# Computed elastic constant C33 and volume per atom of crystals of space group P3m1

The values below were calculated, not measured. They cover elastic constant C33 and volume per atom for 9 crystals of space group P3m1 and were obtained with PET-OMat-S in UPET.

| crystal | C33 (GPa) | volume per atom (Å³) |
|---|---|---|
| Ta2NbCo8Mo | 339.1 | 12.5 |
| ScAlIn2As4 | 90.6 | 27.9 |
| AlGa3Sb2As2 | 113.1 | 27.0 |
| Mg3Cd3SeS5 | 86.9 | 25.2 |
| Mg4WSiO8 | 287.2 | 11.7 |
| Zn3Cd2CuO6 | 171.2 | 13.7 |
| TaGeC2 | 345.0 | 13.3 |
| Zn2CdHgO4 | 194.8 | 14.9 |
| CoNiPI | 25.3 | 20.2 |

At the top of the range in elastic constant C33 stood TaGeC2 with 345.0 GPa, and at the bottom CoNiPI with 25.3 GPa. In most pairs of crystals, the one with the higher elastic constant C33 had the smaller volume per atom. ScAlIn2As4 and CoNiPI did not fit the tendency. ScAlIn2As4 had the higher elastic constant C33, 90.6 GPa against 25.3 GPa, and still the larger volume per atom, 27.9 Å³ against 20.2 Å³.